### Crystals of space group Amm2 that contain silicon compared by formation energy, density and volume per atom

For 10 crystals of space group Amm2 that contain silicon we have calculated the formation energy, density and volume per atom with PBE, using VASP, and the results are collected in the following table. The column for the mean atomic mass requires no calculation, as it is given by the formula of each crystal.

| crystal | formation energy (eV/atom) | mean atomic mass (u) | density (g/cm³) | volume per atom (Å³) |
|---|---|---|---|---|
| TaSi3Ge4 | 0.3794 | 69.47 | 5.005 | 23.04 |
| Si14GeSn | 0.0411 | 36.53 | 2.833 | 21.41 |
| CrWSi2Ge2 | -0.0851 | 72.88 | 8.728 | 13.87 |
| WSiGe | -0.0997 | 94.85 | 10.820 | 14.56 |
| ZrW3Si8 | -0.1158 | 72.29 | 8.082 | 14.85 |
| ZrWSi2Ge2 | -0.2058 | 79.42 | 8.292 | 15.90 |
| Ni3PdPt2Si3 | -0.5522 | 84.10 | 10.532 | 13.26 |
| Ni4Pt2Si3 | -0.5684 | 78.80 | 10.248 | 12.77 |
| ZrHf3Si8 | -0.5891 | 70.95 | 7.147 | 16.48 |
| Sc3Cu2AuSi3 | -0.7032 | 60.35 | 6.143 | 16.31 |

We can see a general tendency here: where the density is higher, the mean atomic mass is mostly higher as well. CrWSi2Ge2 is one case that doesn't fit. Its density of 8.728 g/cm³ is higher than the 8.292 g/cm³ of ZrWSi2Ge2. Its mean atomic mass of 72.88 u is lower than the 79.42 u of ZrWSi2Ge2. Here ZrWSi2Ge2 is less dense than CrWSi2Ge2 in spite of its heavier atoms. The explanation is the volume per atom, 15.90 Å³ for ZrWSi2Ge2 against 13.87 Å³ for CrWSi2Ge2, since density is the mean atomic mass divided by this volume. In the table, WSiGe has the highest density and Si14GeSn the lowest, with values of 10.820 g/cm³ and 2.833 g/cm³ respectively. Whether all of these crystals can be made is not something calculations of this kind reveal, and some exist only on paper.